The table below lists the band gap, electron affinity and ionisation energy I have calculated so far for 11 films that contain germanium, using r2SCAN in VASP. I did not relax the structures in this step. They come from an earlier relaxation with LDA.

| crystal | crystal structure | film | band gap (eV) | electron affinity (eV) | ionisation energy (eV) |
|---|---|---|---|---|---|
| GeO2(0001) | P3_121 | 5.6 Å | 2.48 | 5.780 | 8.3 |
| GeSn(10-10) | wurtzite | 11.1 Å, H-capped | 0.85 | 3.626 | 4.5 |
| GeS2(10-11) | P3_221 | 8.0 Å | 0.94 | 5.539 | 6.5 |
| Si2GeN4(010) | P2_1/m | 7.4 Å | 1.29 | 4.724 | 6.0 |
| Ge5Te4S(010) | Cm | 6.1 Å | 0.52 | 4.245 | 4.8 |
| GeSnS2(010) | Cm | 3.9 Å | 1.36 | 3.714 | 5.1 |
| SiGeO4(100) | P-42_1m | 8.5 Å | 3.83 | 5.036 | 8.9 |
| Sc2GeTe2Se2(100) | Imm2 | 8.3 Å | 0.49 | 3.962 | 4.5 |
| Si3Ge(100) | C2/m | 18.9 Å, H-capped | 0.97 | 3.789 | 4.8 |
| Sc2GeTe3Se(010) | Imm2 | 5.7 Å | 0.48 | 4.065 | 4.5 |
| Ge2Sb2Se5(010) | Cm | 11.2 Å | 0.61 | 3.919 | 4.5 |

As far as I can see, the band gap tends to follow the ionisation energy: where the ionisation energy is higher, the band gap is usually larger too. The trend fails for GeS2(10-11) and GeSnS2(010). GeS2(10-11) leads in ionisation energy, 6.5 eV to 5.1 eV, and yet its band gap of 0.94 eV is smaller than the 1.36 eV of GeSnS2(010). I split the table: the mean band gap is 2.03 eV for the 3 crystals that contain silicon and 0.97 eV for the remaining ones. The band gap ranges from 0.48 eV for Sc2GeTe3Se(010) to 3.83 eV for SiGeO4(100).